**Calculated maximum zone-centre phonon frequency without LO shift, density and lattice parameter a for crystals of space group R3 that contain oxygen**

Calculated with PBE in the unnamed code: maximum zone-centre phonon frequency without LO shift, density and lattice parameter a of 15 crystals of space group R3 that contain oxygen.

| crystal | max. phonon at Γ, no LO shift (cm⁻¹) | density (g/cm³) | a (Å) |
|---|---|---|---|
| ScAl3O6 | 693.2 | 3.889 | 4.96 |
| Mg2ZrSiO6 | 689.6 | 4.273 | 5.11 |
| Mg2GeSnO6 | 665.6 | 5.130 | 5.18 |
| LaSc2GaO6 | 636.6 | 5.314 | 5.48 |
| Li2TaVO6 | 873.9 | 5.504 | 5.10 |
| LuSc2AlO6 | 632.0 | 5.575 | 5.31 |
| LuAl3O6 | 708.6 | 5.951 | 5.04 |
| Al3BiO6 | 711.6 | 6.219 | 5.13 |
| FeCuSn2O6 | 552.6 | 6.274 | 5.38 |
| LuAl2GaO6 | 671.8 | 6.394 | 5.12 |
| Ga3InO6 | 626.0 | 6.462 | 5.19 |
| ZnCdSn2O6 | 580.0 | 6.694 | 5.47 |
| LuGa3O6 | 625.9 | 7.266 | 5.22 |
| LiTa2HO6 | 1233.2 | 7.827 | 4.90 |
| Hf2FeCuO6 | 626.0 | 7.945 | 5.39 |

Of all entries, LiTa2HO6 shows the highest maximum zone-centre phonon frequency without LO shift (1233.2 cm⁻¹) and FeCuSn2O6 the lowest (552.6 cm⁻¹). Crystals with a larger lattice parameter a mostly have a lower maximum zone-centre phonon frequency without LO shift. The tendency does not always hold. For LaSc2GaO6, the lattice parameter a is larger than for LuGa3O6 (5.48 Å against 5.22 Å), and still its maximum zone-centre phonon frequency without LO shift is higher (636.6 cm⁻¹ against 625.9 cm⁻¹).